### The minimum direct gap and ionisation energy of films that contain tellurium

The table below gives the minimum direct gap and ionisation energy of 7 films that contain tellurium, calculated with PBE+D4 in CP2K. Before these calculations, the structures had been relaxed with PBEsol, which is not the method used for the values here.

```
crystal          crystal structure   film  minimum direct gap (eV)  ionisation energy (eV)
ZnCdTe2(110)                 I-42d  8.9 Å                     1.72                   4.894
AlCuTe2(110)                 I-42d  8.5 Å                     1.18                   4.981
Cd3Hg2Te5(100)               I-4m2  6.9 Å                     1.31                   4.997
ZnTe(10-10)                 P6_3mc  5.0 Å                     0.20                   4.111
MgZn2Te2Se(100)               Imm2  6.4 Å                     1.96                   5.162
AlInTeC(11-20)                 R3m  3.6 Å                     1.15                   4.997
Mg3Te2S(11-20)                P3m1  4.4 Å                     2.66                   5.923
```

Of all the crystals listed, Mg3Te2S(11-20) has the largest minimum direct gap (2.66 eV) and ZnTe(10-10) the smallest (0.20 eV). You will see that minimum direct gap and ionisation energy tend to rise together: where the minimum direct gap is larger, the ionisation energy is mostly higher as well. The tendency does not hold everywhere. Take ZnCdTe2(110) and AlInTeC(11-20): ZnCdTe2(110) has the larger minimum direct gap, 1.72 eV against 1.15 eV, but its ionisation energy of 4.894 eV is lower than the 4.997 eV of AlInTeC(11-20).